Crystals of three elements: formation energies

For 8 crystals of three elements, the formation energies were calculated with PBE using Quantum ESPRESSO. The results are collected in the following table. The mean atomic mass is derived from the formula alone and does not come from the calculations.

```
crystal	structure	formation energy (eV/atom)	mean atomic mass (u)
Be4CdCu	F-43m	0.0672	35.33
La3InN	Pm-3m	-0.8752	109.11
NbMoAs4	C2/m	-0.1679	81.42
In3Ni9C	P4/mmm	-0.0616	68.05
Al3As2P	Cc	-0.5363	43.63
Ta6AuSb	Pm-3	-0.0214	175.55
HgPb2Se3	P-3m1	-0.1620	141.98
MgBe4Cu	F-43m	-0.0235	20.65
```

Of the crystals in the table, Be4CdCu has the highest formation energy (0.0672 eV/atom) and La3InN the lowest (-0.8752 eV/atom). Within this set, the formation energy shows no evident dependence on the mean atomic mass.